## Minimum direct gaps for crystals of four elements

Using VASP 6.6.1 with r2SCANh, we calculated the minimum direct gaps of 10 crystals of four elements, and the results are collected in the table. Before the calculations, each structure was relaxed with PBE+D3(BJ). Unlike the other columns, the mean atomic mass comes directly from the formula, not from calculation.

| crystal | structure | mean atomic mass (u) | minimum direct gap (eV) |
|---|---|---|---|
| MoGeN2F4 | Amm2 | 34.07 | 3.753 |
| TiMoN2F4 | Amm2 | 30.98 | 2.575 |
| YTaBr7F | P1 | 84.82 | 2.481 |
| YTaBr7Cl | P1 | 86.46 | 2.399 |
| YTaIBr7 | P1 | 95.61 | 2.190 |
| GaIn3Se2S2 | P3m1 | 79.53 | 1.608 |
| PtSn3Se3S5 | Pm | 79.04 | 1.428 |
| GeSn3Se3S5 | Pm | 68.83 | 1.333 |
| CuSbPBr | P3m1 | 74.05 | 1.250 |
| Mo4Te2Se3S3 | P3m1 | 81.01 | 1.128 |

- At 3.753 eV, the minimum direct gap of MoGeN2F4 is the largest listed. Mo4Te2Se3S3 sits at the other end with 1.128 eV.
- Here, mean atomic mass and minimum direct gap show no consistent connection.
- Splitting the table, the 3 crystals that contain fluorine average 2.936 eV in minimum direct gap, while the others average 1.619 eV.